### Table of elastic constant C12, volume per atom, density and Debye temperature for crystals of space group P3m1

PET-OMat-S calculations in UPET 0.3.1 gave the elastic constant C12, volume per atom, density and Debye temperature listed here for 14 crystals of space group P3m1.

```
crystal    C12 (GPa)  volume per atom (Å³)  density (g/cm³)  elastic Debye temperature (K)
CoSnN2          72.5                13.090             6.52                         309.90
Mn3CuAg2        52.9                14.710             8.36                         282.65
WSiN2          244.0                10.558             9.43                         612.93
NiCuRu         138.3                12.343            10.01                         436.03
InCuAgPd        72.2                17.251             9.45                         206.97
TiTa3Co8       134.5                12.523            11.74                         404.68
AlGa2As3        36.0                23.716             4.57                         337.55
Cd4TeSe2S       34.7                30.460             5.23                         184.26
Cu3AgPt2       121.1                14.183            13.44                         292.06
TiTa2CrN4      175.5                12.360             8.70                         344.28
Al4PN3          77.4                12.628             2.97                         736.04
Co2NiRu        149.1                11.746             9.81                         465.94
AgRhIr2        148.5                15.108            16.36                         312.16
Cd7HgSe8        36.8                30.017             5.60                         179.95
```

The Debye temperature ranged from 179.95 K for Cd7HgSe8 to 736.04 K for Al4PN3. In most pairs of crystals, the one with the larger volume per atom had the lower Debye temperature. The comparison of AlGa2As3 with Mn3CuAg2 ran the other way. With 23.716 Å³ against 14.710 Å³, AlGa2As3 had the larger volume per atom, yet its Debye temperature of 337.55 K was higher than the 282.65 K of Mn3CuAg2. The tendency also failed for Al4PN3 compared with NiCuRu: the volume per atom was 12.628 Å³ for Al4PN3 and 12.343 Å³ for NiCuRu, so Al4PN3 had the larger volume per atom, but the Debye temperature of Al4PN3 (736.04 K) was higher than that of NiCuRu (436.03 K). The volume per atom was almost equal for TiTa3Co8 and Al4PN3, at 12.523 Å³ and 12.628 Å³, while the Debye temperature differed clearly, at 404.68 K and 736.04 K. Averaged over the 4 crystals that contain nitrogen, the Debye temperature was 500.79 K. For the rest it was 310.23 K.